The table lists the mean nearest-neighbour distance, lattice thermal conductivity at 300 K and formation energy of 7 crystals of space group Amm2 that contain arsenic. All values were calculated with PET-MAD-S 1.6 in UPET.

| crystal | mean nearest-neighbour distance (Å) | lattice thermal conductivity at 300 K (W/(m K)) | formation energy (eV/atom) |
|---|---|---|---|
| In4Sb3As | 2.740 | 11.16 | -0.256 |
| In4SbAs3 | 2.665 | 11.72 | -0.324 |
| Al4Sb3As | 2.581 | 31.27 | -0.323 |
| Ga4Sb3As | 2.564 | 22.12 | -0.268 |
| Al4SbAs3 | 2.491 | 42.59 | -0.494 |
| Ga4SbAs3 | 2.480 | 24.61 | -0.369 |
| Ga3AlAs4 | 2.456 | 31.50 | -0.486 |

The formation energy ranges from -0.494 eV/atom for Al4SbAs3 to -0.256 eV/atom for In4Sb3As. Crystals with a higher formation energy mostly have a lower lattice thermal conductivity at 300 K. Compare Al4Sb3As with In4SbAs3. The formation energy is higher for Al4Sb3As (-0.323 eV/atom against -0.324 eV/atom). The lattice thermal conductivity at 300 K is higher for Al4Sb3As (31.27 W/(m K) against 11.72 W/(m K)). This runs against the tendency. Take Al4Sb3As -0.323 eV/atom, Ga4Sb3As -0.268 eV/atom, In4Sb3As -0.256 eV/atom. These crystals differ in one element only, which moves down its group. The formation energy rises every time. In formation energy, In4SbAs3 and Al4Sb3As hardly differ (-0.324 eV/atom and -0.323 eV/atom). In lattice thermal conductivity at 300 K they differ clearly (11.72 W/(m K) and 31.27 W/(m K)). Consider the 3 crystals that contain aluminium. Their formation energy has a mean of -0.434 eV/atom. The other crystals have a mean formation energy of -0.304 eV/atom.